## Ionisation energy, mean nearest-neighbour distance and electron affinity of sheets that contain molybdenum

The table below lists the ionisation energy, mean nearest-neighbour distance and electron affinity of 6 sheets that contain molybdenum, all calculated with PBEsol in CP2K.

```
crystal   ionisation energy (eV)  mean nearest-neighbour distance (Å)  electron affinity (eV)
MoTeSe                      5.01                               2.6093                   3.682
WMoSe2S2                    5.51                               2.4427                   3.845
W2MoS6                      5.82                               2.3991                   3.965
Ta2MoS6                     5.96                               2.4302                   5.764
V2MoS6                      5.97                               2.3388                   5.933
Nb2MoS6                     6.08                               2.4390                   6.015
```

Of all the crystals in the table, Nb2MoS6 has the highest ionisation energy, 6.08 eV, and MoTeSe the lowest, 5.01 eV. If we sort the crystals by electron affinity, they stand in exactly the same order as when we sort them by ionisation energy, without a single exception.